This table gathers calculated maximum atomic spin moment and density of states near the Fermi level for 7 point defects in crystals that contain iron. The calculations were done in VASP 6.6.1 with r2SCAN+rVV10. The calculations start from structures that had already been relaxed with PBEsol.

```
crystal,crystal structure,defect,max. spin moment of an atom (μB),DOS within 0.4 eV of the Fermi level (states/eV per atom)
Fe2P,P-62m,"P vacancy (site 2 of 2), cell of 26 atoms",2.56,0.656
Fe,bcc,"H interstitial, cell of 33 atoms",2.61,0.660
NaFeAs,P4/nmm,"Na-on-As antisite, cell of 24 atoms",2.85,0.571
FeNi,R-3m,"Fe vacancy, cell of 31 atoms",2.86,0.877
AlFe3Co2,P4/mmm,"C interstitial, cell of 25 atoms",2.90,0.571
FeRu2Sn,Heusler,"Sn-on-Ru antisite, cell of 32 atoms",3.32,0.322
Ba2NbFeO6,P4/mmm,25% La,3.88,0.184
```

- On the whole, the maximum atomic spin moment goes down as the density of states near the Fermi level goes up: where the density of states near the Fermi level is higher, the maximum atomic spin moment tends to be smaller.
- The Fe vacancy in FeNi and the P vacancy in Fe2P go against this. Although the Fe vacancy in FeNi has the higher density of states near the Fermi level of the two, 0.877 states/eV per atom against 0.656 states/eV per atom, its maximum atomic spin moment is larger, 2.86 μB against 2.56 μB.
- Of the crystals in the table, Ba2NbFeO6 with 25% La has the largest maximum atomic spin moment, at 3.88 μB, and the P vacancy in Fe2P has the smallest maximum atomic spin moment, at 2.56 μB.